## Results: mean nearest-neighbour distance, lattice parameter b and formation energy for crystals of space group P2/m that contain nitrogen

For 8 crystals of space group P2/m that contain nitrogen I calculated the mean nearest-neighbour distance, lattice parameter b and formation energy with SevenNet-l3i5, using SevenNet 0.13.0. The results are in the table.

<table>
<tr><th>crystal</th><th>mean nearest-neighbour distance (Å)</th><th>b (Å)</th><th>formation energy (eV/atom)</th></tr>
<tr><td>YAl2GaN4</td><td>2.0912</td><td>3.07</td><td>-0.916</td></tr>
<tr><td>YScAl2N4</td><td>2.1530</td><td>3.13</td><td>-1.354</td></tr>
<tr><td>Sc2AlInN4</td><td>2.1921</td><td>3.19</td><td>-1.098</td></tr>
<tr><td>YSc2AlN4</td><td>2.2345</td><td>3.22</td><td>-1.535</td></tr>
<tr><td>Zr6HfTiN8</td><td>2.2580</td><td>3.22</td><td>-1.718</td></tr>
<tr><td>Y3Sc2AlN6</td><td>2.2777</td><td>3.30</td><td>-1.586</td></tr>
<tr><td>Hf2CN</td><td>2.2828</td><td>3.25</td><td>-1.460</td></tr>
<tr><td>YScGaInN4</td><td>2.2967</td><td>3.31</td><td>-0.795</td></tr>
</table>

I get the largest mean nearest-neighbour distance for YScGaInN4, at 2.2967 Å, and the smallest mean nearest-neighbour distance for YAl2GaN4, at 2.0912 Å. Sorting by mean nearest-neighbour distance roughly sorts by lattice parameter b too, since larger mean nearest-neighbour distances tend to come with larger lattice parameters b. I note Hf2CN against Y3Sc2AlN6 as an exception: the mean nearest-neighbour distance is 2.2828 Å vs. 2.2777 Å, so the mean nearest-neighbour distance of Hf2CN is larger, while its lattice parameter b, 3.25 Å, is smaller than the 3.30 Å I get for Y3Sc2AlN6.